For this report I calculated the maximum zone-centre phonon frequency without LO shift and bulk modulus of 14 crystals that contain zinc, using MACE-MPA-0+D3(BJ) in MACE, and the results are gathered in the table below. Unlike the other columns, the mean atomic mass comes straight from the formula rather than from the calculations.

| crystal | structure | max. phonon at Γ, no LO shift (cm⁻¹) | bulk modulus (GPa) | mean atomic mass (u) |
|---|---|---|---|---|
| ZnIn6SiN8 | Pm | 768.1 | 116 | 56 |
| Zn2SiSnO6 | R3 | 676.8 | 155 | 37 |
| ZnCdSiO4 | Pmma | 875.2 | 161 | 39 |
| Zn3Cd2HgSe6 | P3m1 | 224.5 | 54 | 91 |
| MgZn2CdSe4 | Pm | 281.6 | 54 | 73 |
| ZnHgSe2 | P6_3mc | 222.1 | 53 | 106 |
| MgZn4CdO6 | Cm | 573.1 | 123 | 41 |
| ZnSn5O6 | Cm | 528.2 | 46 | 63 |
| Mg2ZnCdO4 | P3m1 | 595.3 | 115 | 36 |
| ZnIn4CdO8 | F-43m | 612.9 | 137 | 55 |
| MgZn2CdO4 | Amm2 | 565.0 | 102 | 41 |
| Y2ZrZnO6 | P2_1/c | 685.8 | 164 | 43 |
| Ta2Zn2O7 | Fd-3m | 951.7 | 146 | 55 |
| ZnSnO3 | C2/m | 646.3 | 128 | 46 |

There is a general tendency for the bulk modulus to be higher where the maximum zone-centre phonon frequency without LO shift is higher. ZnIn6SiN8 goes against this. Its maximum zone-centre phonon frequency without LO shift is higher than that of ZnIn4CdO8 (768.1 cm⁻¹ against 612.9 cm⁻¹), yet its bulk modulus is lower (116 GPa against 137 GPa).

For the 3 crystals that contain selenium, the average bulk modulus comes to 54 GPa, against 127 GPa for the remaining crystals. Of the crystals in the table, Y2ZrZnO6 has the highest bulk modulus (164 GPa) and ZnSn5O6 has the lowest bulk modulus (46 GPa).